# Band gap, maximum atomic spin moment, density and mean nearest-neighbour distance computed for a set of crystals that contain fluorine

The table lists band gap, maximum atomic spin moment, density and mean nearest-neighbour distance for 11 crystals that contain fluorine, calculated with vdW-DF-C09 in SIESTA 5.4.2. Not every crystal in this set has necessarily been made, and some exist only on paper. Calculations of this kind cannot settle whether they can be.

| crystal | band gap (eV) | max. spin moment of an atom (μB) | density (g/cm³) | mean nearest-neighbour distance (Å) |
|---|---|---|---|---|
| Ba2Fe2S2OF2 (I4/mmm) | 0.00 | 3.361 | 5.4 | 2.4101 |
| Sr2Fe2S2OF2 (I4/mmm) | 0.00 | 3.168 | 4.8 | 2.3260 |
| Cs2MnTlF6 (Fm-3m) | 0.00 | 3.662 | 5.8 | 2.2565 |
| Ca2Fe2S2OF2 (I4/mmm) | 0.00 | 2.841 | 4.1 | 2.2466 |
| KCrF3 (I4/mcm) | 0.00 | 3.672 | 3.6 | 2.2172 |
| KFeF3 (I4/mcm) | 0.00 | 3.645 | 3.7 | 2.1944 |
| KNiF3 (I4/mcm) | 0.34 | 1.720 | 4.0 | 2.1432 |
| Na2CuF4 (P2_1/c) | 0.52 | 0.667 | 3.6 | 2.0345 |
| FeCoF4 (Cmmm) | 0.00 | 3.732 | 4.5 | 1.9900 |
| CoPtF6 (R-3) | 0.21 | 2.633 | 6.6 | 1.9775 |
| NiPtF6 (R-3) | 0.94 | 1.606 | 6.7 | 1.9686 |

Of all the entries, Ba2Fe2S2OF2 reaches the largest mean nearest-neighbour distance and NiPtF6 the smallest, with 2.4101 Å and 1.9686 Å respectively. There is a general tendency for a larger mean nearest-neighbour distance to go with a smaller band gap. The comparison of KNiF3 with FeCoF4 runs against the tendency: the mean nearest-neighbour distance of KNiF3 is larger (2.1432 Å against 1.9900 Å), whereas its band gap is larger (0.34 eV against 0.00 eV). For CoPtF6 and NiPtF6, the mean nearest-neighbour distance is nearly equal (1.9775 Å against 1.9686 Å), whereas the band gap differs markedly (0.21 eV against 0.94 eV).